For 13 crystals of space group P-3m1, the table shows effective electron mass and density. These are results of PBE+D3(BJ) calculations run in GPAW.

| crystal | electron mass (mₑ) | density (g/cm³) |
|---|---|---|
| ZrV2H2O6 | 1.5 | 3.00 |
| Al4SeS3 | 0.5 | 2.65 |
| In2SeS | 0.1 | 5.12 |
| ZrHf3S8 | 0.6 | 5.64 |
| Ga4SeS3 | 0.2 | 4.20 |
| BaMg2P2 | 0.4 | 3.38 |
| Mo2SeS3 | 0.7 | 5.70 |
| Hf2Se3S | 0.4 | 7.37 |
| PtSn2S6 | 0.4 | 5.55 |
| BaMg2Sb2 | 0.3 | 4.54 |
| ZrTe2O8 | 0.6 | 4.21 |
| BaMg2As2 | 0.4 | 4.23 |
| CdH2O2 | 0.3 | 4.88 |

At the top of the range in effective electron mass stands ZrV2H2O6, with 1.5 mₑ. At the bottom stands In2SeS, with 0.1 mₑ. No clear pattern links the density to the effective electron mass among these crystals. The 3 crystals that contain zirconium have a mean effective electron mass of 0.9 mₑ. The others average 0.4 mₑ.